Below are change in volume per atom and distance to the site's neighbours of 7 indium-doped crystals. All values were calculated with r2SCAN using the unnamed code.

```
crystal,crystal structure,defect,change in volume (%),mean distance to neighbours (Å)
Ti,hcp,"In-doped, cell of 36 atoms",0.581,2.934
HfTe2,Fd-3m,"In-doped, cell of 48 atoms",0.687,2.992
ThGa2,I4_1/amd,"In-doped, +1.6% biaxial strain in the (001) plane, cell of 30 atoms",0.745,2.557
GaAs,Pa-3,"In-doped, cell of 32 atoms",1.394,2.637
Sc4Ge3,I-43d,"In-doped, cell of 28 atoms",1.601,2.958
SnO2,Pbcn,"In-doped, cell of 24 atoms",1.636,2.154
Ca2NiN2,I4/mmm,"In-doped, cell of 30 atoms",1.777,1.990
```

Crystals with a larger distance to the site's neighbours mostly have a smaller change in volume per atom. In-doped Sc4Ge3 and In-doped ThGa2 go against this: In-doped Sc4Ge3 has the larger distance to the site's neighbours (2.958 Å against 2.557 Å), yet its change in volume per atom is larger, 1.601 % against 0.745 %. A pair close in distance to the site's neighbours is In-doped HfTe2 and In-doped Sc4Ge3 (2.992 Å, 2.958 Å). Their changes in volume per atom are 0.687 % and 1.601 %. Of all entries, In-doped HfTe2 reaches the largest distance to the site's neighbours (2.992 Å), while In-doped Ca2NiN2 has the smallest (1.990 Å).